**Computed defect formation energy and outward shift of the neighbours of selected point defects in crystals that contain indium**

This table collects calculated defect formation energy and outward shift of the neighbours for 11 point defects in crystals that contain indium. All values come from PET-OMAD-S calculations carried out in UPET 0.3.1.

```
crystal      crystal structure                                                                         defect  defect formation energy (eV)  mean outward shift of neighbours (Å)
Y3InP4                   Pm-3m                                             Y-on-In antisite, cell of 32 atoms                          -3.4                                  0.00
ScAl2InN4                 P2/m                                            Al-on-In antisite, cell of 32 atoms                          -3.0                                 -0.13
Al3InC3                  P-6m2                                            Al-on-In antisite, cell of 28 atoms                          -0.6                                 -0.19
Ga3In5Ir4                P-43m                              Ga-on-In antisite (site 3 of 3), cell of 48 atoms                          -0.6                                 -0.14
Ga4In3Sb6As                 Cm                              Ga-on-In antisite (site 3 of 3), cell of 28 atoms                          -0.1                                 -0.13
MgIn2                     C2/m                                            Mg-on-In antisite, cell of 27 atoms                           0.0                                 -0.02
Ti4AlInC2                P-6m2  Ti-on-In antisite, −1.5% biaxial strain in the (0001) plane, cell of 32 atoms                           0.7                                  0.00
In2GeTe4                     –                                            Ge vacancy, sheet, cell of 27 atoms                           1.0                                 -0.10
Al2In3Sb4As                 Cm                              Sb-on-In antisite (site 3 of 3), cell of 30 atoms                           1.0                                  0.08
AlGaInSb3                   Cm                     Sb vacancy (next to 1 Al, 1 Ga and 2 In), cell of 35 atoms                           2.3                                 -0.08
In6SbAs5                    Pm                                     In vacancy (site 3 of 6), cell of 23 atoms                           3.2                                 -0.25
```

Sorting the crystals by outward shift of the neighbours leaves the defect formation energy without any clear pattern. Defect energies are given for neutral defects, with atoms exchanged with the pure elements.